**Results for crystals of space group P3m1: net spin moments per atom**

We calculated the net spin moments per atom of 6 crystals of space group P3m1 with LAK, using VASP, and collect the results here. All calculations start from structures relaxed with rev-vdW-DF2. The column with the mean atomic mass needs no calculation, since it follows from the formula.

| crystal | net moment per atom (μB) | mean atomic mass (u) |
|---|---|---|
| Re2Te3Se | 0.33 | 139 |
| V3WTe6Se2 | 0.26 | 105 |
| Ti2VSe4S2 | 0.12 | 59 |
| Zr2HfVTe8 | 0.12 | 119 |
| Zr2HfVS8 | 0.08 | 56 |
| MgTiGe2Te5 | 0.03 | 95 |

On the whole, a higher mean atomic mass goes with a larger net spin moment per atom, but not in every case. Compare Zr2HfVTe8 and V3WTe6Se2. The mean atomic mass is higher for Zr2HfVTe8 (119 u against 105 u), but the net spin moment per atom of Zr2HfVTe8 is smaller (0.12 μB against 0.26 μB), contrary to the trend. The 3 crystals that contain selenium have a mean net spin moment per atom of 0.24 μB, and the others one of 0.08 μB. In this table, Re2Te3Se has the largest net spin moment per atom, at 0.33 μB, and MgTiGe2Te5 the smallest, at 0.03 μB.